The table covers 14 platinum-doped crystals that contain palladium. Its columns give the distance to the site's neighbours and substitution energy, as calculated with PBEsol in the unnamed code.

| crystal | crystal structure | defect | mean distance to neighbours (Å) | substitution energy (eV) |
|---|---|---|---|---|
| InPd3 | I4/mmm | Pt-doped, cell of 32 atoms | 2.812 | 0.2 |
| Cd3Pd | Cu3Au type | Pt-doped, cell of 32 atoms | 2.940 | 0.2 |
| AgPd2Sn | P4/mmm | Pt-doped, cell of 32 atoms | 2.819 | 0.1 |
| In3Pd2 | P-3m1 | Pt-doped, cell of 30 atoms | 2.881 | 0.0 |
| Pd2Si | P-62m | Pt-doped, cell of 27 atoms | 2.411 | -0.1 |
| GaNiPdAs | Pmn2_1 | Pt-doped, cell of 32 atoms | 2.663 | -0.1 |
| In7Pd3 | Im-3m | Pt-doped, cell of 40 atoms | 2.788 | -0.1 |
| Pd | fcc | Pt-doped, cell of 27 atoms | 2.742 | -0.1 |
| NiPdSiGe | P2_1 | Pt-doped, cell of 32 atoms | 2.623 | -0.1 |
| AlPd | CsCl type | Pt-doped, cell of 32 atoms | 2.637 | -0.2 |
| ZrPd7As2 | I4/mmm | Pt-doped, cell of 30 atoms | 2.818 | -0.3 |
| TaPd3 | I4/mmm | Pt-doped, cell of 36 atoms | 2.768 | -0.4 |
| Ti2Pd | I4/mmm | Pt-doped, cell of 27 atoms | 2.707 | -0.8 |
| ThPd | Pnma | Pt-doped, cell of 32 atoms | 3.013 | -0.9 |

These crystals show no clear trend in the substitution energy with the distance to the site's neighbours. The distance to the site's neighbours of Pt-doped ThPd is 3.013 Å. This is the largest value in the table. The distance to the site's neighbours of Pt-doped Pd2Si is the smallest, at 2.411 Å. Only neutral defects are considered. The pure elements serve as the source and sink of the exchanged atoms.